**Values of volume per atom, formation energy and density for crystals of three elements**

The following 10 crystals of three elements are shown with volume per atom, formation energy and density. The calculations used PBE and were run in the unnamed plane-wave code. The mean atomic mass comes from the chemical formula, not from the calculations.

```
crystal   structure  volume per atom (Å³)  formation energy (eV/atom)  density (g/cm³)  mean atomic mass (u)
TaNb6N7        R-3m                 10.81                       -0.94              9.2                 59.75
TiTaSi4        F222                 14.43                       -0.52              6.5                 56.86
MgZn2O3        P3m1                 12.28                       -1.82              4.6                 33.84
ZnGa2O4      spinel                 10.77                       -1.75              5.9                 38.40
SiGe3Pb2       P3m1                 28.38                        0.22              6.4                110.06
NaAu4Sb2       R-3m                 23.42                       -0.13             10.7                150.63
Nb3AlCo8        R3m                 12.48                       -0.20              8.6                 64.76
Ti2CuS4      spinel                 17.95                       -1.18              3.8                 41.07
FeCoB2         Pmma                  7.86                       -0.37              7.2                 34.10
Ag2CS3       Cmc2_1                 20.43                        0.13              4.4                 53.99
```

The volume per atom ranges from 7.86 Å³ for FeCoB2 to 28.38 Å³ for SiGe3Pb2. Where the volume per atom is larger, the mean atomic mass is mostly higher as well. This does not hold for Ti2CuS4 and TaNb6N7. Ti2CuS4 has the larger volume per atom of the two, 17.95 Å³ against 10.81 Å³. Its mean atomic mass of 41.07 u is lower than the 59.75 u of TaNb6N7.